### Arsenic vacancies compared by defect formation energy, outward shift of the neighbours and maximum shift of a host atom

Calculations with r2SCAN, run in the unnamed plane-wave code, supplied the defect formation energy, outward shift of the neighbours and maximum shift of a host atom of the 11 arsenic vacancies collected in the table below.

```
crystal	crystal structure	defect	defect formation energy (eV)	mean outward shift of neighbours (Å)	max. shift of a host atom (Å)
CsCd4As3	R-3m	As vacancy (4-fold site), cell of 31 atoms	1.69	-0.13	1.3
Ga2In3As5	Imm2	As vacancy (next to 3 Ga and 1 In), cell of 29 atoms	3.19	-0.15	0.9
Al4In3As7	R3m	As vacancy (site 4 of 7), cell of 41 atoms	4.02	-0.15	0.9
AlInAsP	R3m	As vacancy (next to 3 Al and 1 In), cell of 31 atoms	4.03	-0.11	0.7
AlGa7As8	Pm	As vacancy (site 5 of 6), cell of 31 atoms	3.72	-0.19	0.7
AlGaIn4As6	Cm	As vacancy (site 3 of 4), cell of 35 atoms	2.82	-0.21	0.7
In8As5N3	I-4m2	As vacancy (site 1 of 2), cell of 31 atoms	1.50	-0.10	0.5
BaCuAs	P6_3/mmc	As vacancy, cell of 23 atoms	3.81	0.33	0.3
BaHfAs2	R-3m	As vacancy, cell of 27 atoms	3.21	0.29	0.3
LaAs	rock salt	As vacancy, cell of 31 atoms	0.07	0.08	0.1
NiRhAs	P4/nmm	As vacancy, cell of 23 atoms	3.77	-0.01	0.1
```

Broadly speaking, a larger maximum shift of a host atom goes hand in hand with a smaller outward shift of the neighbours in this table. The trend does not always hold. The As vacancy in CsCd4As3 has a larger maximum shift of a host atom than the As vacancy in AlGaIn4As6 (1.3 Å against 0.7 Å), yet its outward shift of the neighbours is larger: −0.13 Å compared with −0.21 Å. Averaged over the 4 crystals that contain aluminium, the outward shift of the neighbours comes to −0.17 Å. The remaining crystals average 0.04 Å.

Each defect is neutral, and its energy is given for atoms traded with the pure elements.